Below are the energy above the bulk, layer spacing and mean nearest-neighbour distance of 11 sheets that contain sulfur. Each value was computed with PBE+D3(BJ) in GPAW.

```
crystal	form	energy above the bulk (J/m²)	layer spacing (Å)	mean nearest-neighbour distance (Å)
W2MoSeS5	2 layers	0.570	6.118	2.4189
WMoSeS3	2 layers	0.578	6.165	2.4222
Mo2Se3S	3 layers	0.574	6.313	2.4628
WMoTe2S2	3 layers	0.842	6.475	2.5117
NbBiSe2S2	3 layers	0.433	5.737	2.5229
In2SeS	4 layers	0.310	8.182	2.5927
HfSn2Se2S4	2 layers	0.354	5.964	2.5937
Sn2SeS3	2 layers	0.340	5.890	2.6044
Sn4Se3S5	2 layers	0.343	5.960	2.6110
In6Se5S	2 layers	0.310	8.291	2.6245
Hf3Te2SeS3	2 layers	0.426	6.206	2.6301
```

Averaged over the 4 crystals that contain molybdenum, the energy above the bulk is 0.641 J/m², compared with 0.359 J/m² for the rest. Crystals with a higher energy above the bulk tend to have a smaller mean nearest-neighbour distance. Hf3Te2SeS3 and In2SeS run against this tendency. Although the energy above the bulk of Hf3Te2SeS3 is higher, 0.426 J/m² as against 0.310 J/m², its mean nearest-neighbour distance (2.6301 Å) is larger than that of In2SeS (2.5927 Å).